Listed below are the calculated mean nearest-neighbour distance and density of 6 crystals of space group I-43m that contain oxygen. The calculations were done with SevenNet-l3i5 in SevenNet. The column with the mean atomic mass contains no calculated values. These follow from the formula of each crystal.

```
crystal    mean nearest-neighbour distance (Å)  mean atomic mass (u)  density (g/cm³)
Ca4Al6O13                                1.885                 23.05             2.52
Sr4Al6O13                                1.921                 31.32             3.12
Li3SbO3                                  1.943                 27.23             3.83
Na3CoO3                                  2.032                 25.13             2.66
Na3SbO3                                  2.171                 34.10             3.56
K3SbO3                                   2.294                 41.01             3.02
```

The mean nearest-neighbour distance ranges from 1.885 Å for Ca4Al6O13 to 2.294 Å for K3SbO3. Looking down the table, one sees that the mean atomic mass mostly follows the mean nearest-neighbour distance: crystals with a larger mean nearest-neighbour distance usually have a higher mean atomic mass. Na3CoO3 is an exception to this trend: its mean nearest-neighbour distance is larger than that of Sr4Al6O13 (2.032 Å against 1.921 Å), yet its mean atomic mass is lower (25.13 u against 31.32 u).